The minimum optical phonon frequency, volume per atom and density of crystals of space group Pmm2

For 7 crystals of space group Pmm2, we calculated the minimum optical phonon frequency, volume per atom and density with SevenNet-l3i5, using SevenNet 0.13.0, and gathered the results in the table. The average atomic mass comes from the chemical formula rather than from the calculations.

| crystal | mean atomic mass (u) | min. optical phonon at Γ (cm⁻¹) | volume per atom (Å³) | density (g/cm³) |
|---|---|---|---|---|
| W3MoO12 | 52.47 | -60.9 | 14.5 | 6.006 |
| ReW3O12 | 58.11 | -66.3 | 14.2 | 6.785 |
| MoTeO6 | 39.94 | -221.4 | 14.3 | 4.636 |
| CrW3O12 | 49.72 | -138.2 | 14.1 | 5.858 |
| BaZr2SnO6 | 53.45 | 32.6 | 15.4 | 5.780 |
| BaZr2PbO6 | 62.30 | 47.9 | 15.4 | 6.732 |
| BaZr2GeO6 | 48.84 | -185.9 | 15.2 | 5.350 |

Crystals with a higher minimum optical phonon frequency tend to have a higher mean atomic mass as well, though not in every case. Compare W3MoO12 with ReW3O12. W3MoO12 has a higher minimum optical phonon frequency, -60.9 cm⁻¹ against -66.3 cm⁻¹, and still its mean atomic mass, at 52.47 u, is lower than that of ReW3O12, at 58.11 u. A quick word on reading the table: a negative number in the phonon frequency column stands for an imaginary frequency. That means the structure is not stable in the form shown here.